**Films that contain zinc: surface energy and mean nearest-neighbour distance**

The surface energy and mean nearest-neighbour distance in this table came from Stillinger-Weber calculations run in LAMMPS 22 Jul 2025, one for each of the 8 films that contain zinc.

| crystal | crystal structure | film | surface energy (J/m²) | mean nearest-neighbour distance (Å) |
|---|---|---|---|---|
| ZnS(110) | zinc blende | 5.7 Å | 1.193 | 2.339 |
| Zn5Se2S3(11-20) | R3m | 7.9 Å | 1.067 | 2.369 |
| Zn2SeS(010) | Pmc2_1 | 13.7 Å | 0.857 | 2.385 |
| ZnHgSeS(11-20) | P3m1 | 8.1 Å | 0.790 | 2.429 |
| Zn2CdSe2S(11-20) | P3m1 | 10.1 Å | 0.933 | 2.433 |
| ZnSe(110) | zinc blende | 6.1 Å | 0.950 | 2.455 |
| Zn5Te4Se(11-20) | R3m | 8.5 Å | 0.732 | 2.584 |
| ZnTe(11-20) | wurtzite | 6.4 Å | 0.720 | 2.642 |

For mean nearest-neighbour distance, the range ran from 2.339 Å for ZnS(110) up to 2.642 Å for ZnTe(11-20). Crystals whose surface energy was higher usually had a mean nearest-neighbour distance that was smaller, with some exceptions. One exception was ZnSe(110) against Zn2SeS(010). ZnSe(110) had the higher surface energy (0.950 J/m² against 0.857 J/m²), yet its mean nearest-neighbour distance was larger, 2.455 Å against 2.385 Å.